Listed below are the band gap, electron affinity and ionisation energy of 12 films with (110) faces, as calculated with PBEsol using Quantum ESPRESSO.

| crystal | crystal structure | film | band gap (eV) | electron affinity (eV) | ionisation energy (eV) |
|---|---|---|---|---|---|
| RbH(110) | rock salt | 4.2 Å | 2.376 | 0.9 | 3.254 |
| CsI(110) | CsCl type | 15.9 Å | 3.471 | 1.5 | 4.970 |
| LaTaO4(110) | C2/m | 7.7 Å | 4.257 | 1.9 | 6.202 |
| Li2S(110) | antifluorite | 16.0 Å | 3.385 | 2.0 | 5.398 |
| CaSe(110) | rock salt | 6.3 Å | 1.171 | 2.8 | 3.994 |
| GaCuSe2(110) | I-42d | 3.9 Å | 1.902 | 3.7 | 5.588 |
| ZnSe(110) | zinc blende | 6.0 Å | 1.926 | 3.7 | 5.656 |
| Ta2O5(110) | Cmmm | 7.4 Å | 2.750 | 3.9 | 6.662 |
| HfTiO4(110) | C2/m | 7.2 Å | 3.526 | 3.9 | 7.455 |
| HfSiO4(110) | F-43m | 11.6 Å | 0.942 | 4.6 | 5.497 |
| ScAsO4(110) | I4_1/amd | 7.1 Å | 3.178 | 4.6 | 7.821 |
| TiO2(110) | rutile | 9.7 Å | 1.422 | 6.0 | 7.446 |

With 6.0 eV, TiO2(110) has the largest electron affinity of all crystals in the table, whereas the electron affinity of RbH(110) is smallest, at 0.9 eV. The ionisation energies and electron affinities in the table are broadly correlated: crystals with a higher ionisation energy mostly show a larger electron affinity. An exception to this trend is LaTaO4(110): its ionisation energy is higher than that of HfSiO4(110) (6.202 eV vs 5.497 eV), yet its electron affinity is smaller (1.9 eV vs 4.6 eV). The 6 crystals that contain oxygen have a mean electron affinity of 4.1 eV, whereas the mean for the remaining crystals is 2.4 eV. The ionisation energy of HfTiO4(110) is 7.455 eV, close to the 7.446 eV of TiO2(110), whereas the electron affinity is 3.9 eV for HfTiO4(110) and 6.0 eV for TiO2(110).